**Table of density and shear modulus, crystals that contain ruthenium**

Listed: density and shear modulus of 7 crystals that contain ruthenium. All values were calculated with PET-MAD-S 1.6 in UPET.

| crystal | structure | density (g/cm³) | shear modulus (GPa) |
|---|---|---|---|
| AlCuRu | half-Heusler | 7.1 | 6.4 |
| Ti2AlRu | P3m1 | 5.8 | 52.2 |
| ZrRuSi2 | Pmc2_1 | 6.5 | 83.9 |
| Ga4Ru3 | C2/m | 8.5 | 34.7 |
| RuWP2 | Pmn2_1 | 10.3 | 83.2 |
| Zr3V2Ru3Si | P-6 | 7.9 | 46.0 |
| ScAl2Ru3 | P-3m1 | 7.8 | 83.0 |

No clear relation between the density and the shear modulus is seen in this table.